# Crystals of four elements: calculated effective electron mass, Poisson's ratio and effective hole mass

For 19 crystals of four elements, the effective electron mass, Poisson's ratio and effective hole mass listed in the table are results of calculations carried out with VASP at the PBEsol level.

```
crystal      structure  electron mass (mₑ)  Poisson's ratio  hole mass (mₑ)
BaLaAlO4          I4mm                 0.6           0.2908             1.2
In2Cu3RhO6        C2/m                 0.6           0.3790             1.2
NaLi2LaP2        P-3m1                 0.4           0.1729             0.5
ZnBe3SeS3          R3m                 0.4           0.2529             0.4
Mg4TiSnO8        F-43m                 0.3           0.2909             1.0
B6SbAsP4          C222                 0.3           0.1516             0.3
Ga4Te2Se3S          Cm                 0.3           0.2177             0.4
ScPb2SbO6       P4/mmm                 0.3           0.2713             0.6
Na4ZnCdS4         I222                 0.2           0.3262             0.8
SiGeSn2O8         Cmmm                 0.2           0.2798             1.4
SiGe2PbO8         Cmmm                 0.2           0.2802             1.5
MgZn2SeS2        I-4m2                 0.2           0.3277             0.4
AlGa4InP6           R3                 0.1           0.2602             0.3
Mg3Cd3Se5S        P3m1                 0.1           0.3675             0.4
Mg3Zn3TeSe5       P31m                 0.1           0.3459             0.3
GaInCdSe4          I-4                 0.1           0.2674             0.2
AlInAsP           Pmm2                 0.1           0.2855             0.2
MgZnCd2Te4        Pmm2                 0.1           0.3379             0.2
Al2In3As3P2         Cm                 0.1           0.2839             0.1
```

The effective electron masses do not follow the Poisson's ratios in any recognisable way across these crystals. Of the crystals in the table, In2Cu3RhO6 has the highest Poisson's ratio, at 0.3790, while B6SbAsP4 has the lowest, at 0.1516. BaLaAlO4 and AlInAsP have nearly the same Poisson's ratio, 0.2908 and 0.2855, but clearly different effective electron masses, 0.6 mₑ and 0.1 mₑ.